# Computed density, volume per atom, minimum direct gap and effective electron mass of crystals of two elements

We calculated the density, volume per atom, minimum direct gap and effective electron mass of 6 crystals of two elements with PBEsol. The calculations were run in Quantum ESPRESSO, and the results are collected in the table below.

| crystal | structure | density (g/cm³) | volume per atom (Å³) | minimum direct gap (eV) | electron mass (mₑ) |
|---|---|---|---|---|---|
| ZnTe | P6_422 | 6.39 | 25.07 | 0.5 | 0.056 |
| Sn3N4 | P31c | 5.79 | 16.89 | 0.3 | 0.096 |
| Mg3P2 | Pn-3m | 2.09 | 21.40 | 1.1 | 0.306 |
| Ta3N5 | Cmcm | 10.03 | 12.68 | 1.4 | 0.390 |
| BeS | P4_2/mnm | 2.30 | 14.82 | 3.7 | 0.466 |
| MgF2 | fluorite | 3.44 | 10.03 | 6.9 | 0.490 |

Of the crystals listed, ZnTe has the largest volume per atom, at 25.07 Å³, and MgF2 has the smallest volume per atom, at 10.03 Å³. The effective electron mass and the volume per atom tend to run in opposite directions here. Where the effective electron mass is larger, the volume per atom is mostly smaller. Compare Mg3P2 with Sn3N4: the effective electron mass of Mg3P2 is larger (0.306 mₑ against 0.096 mₑ), while its volume per atom is larger (21.40 Å³ against 16.89 Å³). This runs against the tendency.